Computed effective electron mass and band gap in crystals that contain sulfur

For this exercise I calculated the effective electron mass and band gap of 10 crystals that contain sulfur with LDA, running SIESTA, and collected the results in the table below. I took crystal structures that had already been relaxed with r2SCAN. The formula alone fixes the mean atomic mass, so this column does not depend on the calculations.

| crystal | structure | electron mass (mₑ) | mean atomic mass (u) | band gap (eV) |
|---|---|---|---|---|
| Cd6Te3SeS2 | Cm | 0.052 | 100.0 | 0.33 |
| Zn2HgS3 | P3m1 | 0.094 | 71.3 | 0.39 |
| TiSn3S8 | R-3m | 0.621 | 55.0 | 0.39 |
| MnCu2SiS4 | Pmn2_1 | 1.479 | 42.3 | 0.56 |
| Cs2MnS2 | Ibam | 5.657 | 77.0 | 0.94 |
| Ag3PS4 | Pmn2_1 | 0.221 | 60.4 | 1.13 |
| Al4CdAs4S | R3m | 0.120 | 55.2 | 1.49 |
| K3SbS4 | I-43m | 0.449 | 45.9 | 2.07 |
| Mg2PbS3O12 | P6_3/m | 1.642 | 30.2 | 4.15 |
| CaMg2S3O12 | P6_3/m | 0.716 | 20.9 | 5.73 |

Crystals with a larger band gap mostly have a lower mean atomic mass. There are exceptions, such as Al4CdAs4S and MnCu2SiS4: Al4CdAs4S has the larger band gap (1.49 eV against 0.56 eV), yet its mean atomic mass is higher (55.2 u against 42.3 u). The band gap ranges from 0.33 eV for Cd6Te3SeS2 up to 5.73 eV for CaMg2S3O12. Band gaps calculated with LDA are usually smaller than measured ones.